Results for point defects in crystals that contain silicon, outward shift of the neighbours, maximum shift of a host atom and defect formation energy

For 18 point defects in crystals that contain silicon, I calculated outward shift of the neighbours, maximum shift of a host atom and defect formation energy with MACE-MPA-0 in MACE, and the table collects them.

```
crystal        crystal structure                                                                         defect  mean outward shift of neighbours (Å)  max. shift of a host atom (Å)  defect formation energy (eV)
Ta5Si3                    I4/mcm                             Ta-on-Si antisite (10-fold site), cell of 32 atoms                                 0.042                           0.05                         3.931
TiSi2                       Fddd                                                   Si vacancy, cell of 35 atoms                                -0.006                           0.08                         2.055
MoSi2                       Fmmm  Si-on-Mo antisite, +0.75% biaxial strain in the (110) plane, cell of 27 atoms                                 0.058                           0.08                         2.878
LuTiSi                    P4/nmm                                                   Ti vacancy, cell of 23 atoms                                -0.010                           0.08                         1.975
TiSi                        Cmmm                                                   Si vacancy, cell of 31 atoms                                -0.019                           0.09                         0.736
W3Si4Ge2                    Fmm2                            Si vacancy (next to 5 Si and 5 W), cell of 26 atoms                                 0.005                           0.10                         1.970
SiGe3O8                     Immm                                      O vacancy (site 3 of 3), cell of 35 atoms                                 0.046                           0.10                         4.577
Mn2RuSi                    F-43m                                            Ru-on-Si antisite, cell of 32 atoms                                 0.062                           0.11                         2.268
TiSiO4                     F-43m                                            Si-on-Ti antisite, cell of 24 atoms                                -0.164                           0.16                         1.071
SiSn3O8                      R-3                                                   Sn vacancy, cell of 23 atoms                                 0.087                           0.21                         9.539
TiNiSi4                     R-3m                             Ti-on-Si antisite (10-fold site), cell of 24 atoms                                 0.015                           0.22                        -0.041
Si5Ge3                      P3m1                                     Ge vacancy (site 2 of 3), cell of 31 atoms                                -0.202                           0.26                         2.819
Co4SiGe                   Pmc2_1              Ge-on-Co antisite (next to 8 Co, 2 Ge and 3 Si), cell of 24 atoms                                 0.036                           0.32                         1.407
Si2GeSnO8                   Imm2                                      O vacancy (site 3 of 4), cell of 35 atoms                                 0.154                           0.37                         4.767
MgSiN2                     I-42d                                             Si-on-N antisite, cell of 32 atoms                                 0.254                           0.43                         6.954
Si14GeC                    P-4m2                                     Si vacancy (site 3 of 4), cell of 31 atoms                                -0.287                           0.43                         2.244
LaMnSi                    P4/nmm                                            La-on-Mn antisite, cell of 24 atoms                                 0.424                           0.43                         2.432
ZrHf2Si4SnO16               Immm                                     Si vacancy (site 2 of 2), cell of 23 atoms                                 0.297                           0.59                        12.103
```

Mostly, the crystals with a larger outward shift of the neighbours also show a higher defect formation energy. The Ti-on-Si antisite in TiNiSi4 goes against this: its outward shift of the neighbours is larger than that of the Si vacancy in Si14GeC (0.015 Å against -0.287 Å), yet its defect formation energy is lower, -0.041 eV against 2.244 eV. The highest defect formation energy in the table belongs to the Si vacancy in ZrHf2Si4SnO16 at 12.103 eV, and the lowest to the Ti-on-Si antisite in TiNiSi4 at -0.041 eV.